## Crystals that contain arsenic: Young's modulus, mean nearest-neighbour distance and formation energy

For 10 crystals that contain arsenic, the Young's modulus, mean nearest-neighbour distance and formation energy were calculated with PET-OMat-S using UPET 0.3.1, and the results are collected in the table below. The column for mean atomic mass follows from each formula alone and is independent of the calculations.

```
crystal,structure,Young's modulus (GPa),mean atomic mass (u),mean nearest-neighbour distance (Å),formation energy (eV/atom)
AlB3As2P2,Cm,196.8,34,2.0719,-0.0920
Al4As3P,Cm,104.1,45,2.4355,-0.5096
Al5GaAs4P2,Cm,104.2,47,2.4181,-0.4961
Zn6AsP3,R-3m,64.2,56,2.4783,-0.0064
B8BiSb3As4,I-4m2,206.2,60,2.1668,0.3208
In7AsP6,Imm2,77.3,76,2.5856,-0.2300
Ga2In4As5N,C2,75.7,82,2.4055,-0.1476
NiPtAs4,P2_1/c,157.7,92,2.4303,-0.3593
AlGa3In2Sb5As,Cm,61.5,96,2.6690,-0.1313
Ga2In3Sb3As2,Imm2,59.5,100,2.6999,-0.1559
```

At 206.2 GPa, the Young's modulus of B8BiSb3As4 exceeds that of every other entry, and at 59.5 GPa, the Young's modulus of Ga2In3Sb3As2 is below all the rest. As a rule, though not without exceptions, the crystals with a larger mean nearest-neighbour distance are those with a lower Young's modulus. An exception is Al4As3P compared with Ga2In4As5N: although the mean nearest-neighbour distance of Al4As3P is larger (2.4355 Å against 2.4055 Å), its Young's modulus is higher (104.1 GPa against 75.7 GPa). Averaged over the 4 crystals that contain indium, the Young's modulus is 68.5 GPa. For the remaining crystals the average is 138.9 GPa.